### Electron affinity, ionisation energy and minimum direct gap of films that contain antimony

The table below lists the electron affinity, ionisation energy and minimum direct gap of 8 films that contain antimony, all calculated with PBE+D3(BJ) in GPAW 26.7.0. The crystal structures were relaxed beforehand with PBEsol.

| crystal | crystal structure | film | electron affinity (eV) | ionisation energy (eV) | minimum direct gap (eV) |
|---|---|---|---|---|---|
| SrBiSbO6(11-20) | P312 | 8.2 Å | 5.848 | 6.79 | 0.939 |
| AlGaInSb3(010) | Imm2 | 8.9 Å | 3.993 | 4.61 | 0.622 |
| GaSb(110) | zinc blende | 8.6 Å | 3.970 | 4.52 | 1.018 |
| Al3Sb2As(11-20) | P3m1 | 10.6 Å | 4.395 | 4.95 | 0.813 |
| Sb4Te5Se(010) | Cm | 4.2 Å | 3.274 | 4.53 | 1.283 |
| Ga2SbAs(11-20) | R3m | 10.4 Å | 4.159 | 4.67 | 0.558 |
| AlSb(110) | zinc blende | 13.1 Å | 4.003 | 4.66 | 1.286 |
| AlIn4Sb3As2(010) | Cm | 6.7 Å | 4.390 | 4.65 | 0.622 |

The electron affinity spans from 3.274 eV for Sb4Te5Se(010) up to 5.848 eV for SrBiSbO6(11-20). There is a general tendency for the ionisation energy to be higher where the electron affinity is larger, with some exceptions. The trend breaks for GaSb(110) relative to Sb4Te5Se(010), where a larger electron affinity (3.970 eV rather than 3.274 eV) comes with an ionisation energy that is lower, namely 4.52 eV rather than 4.53 eV.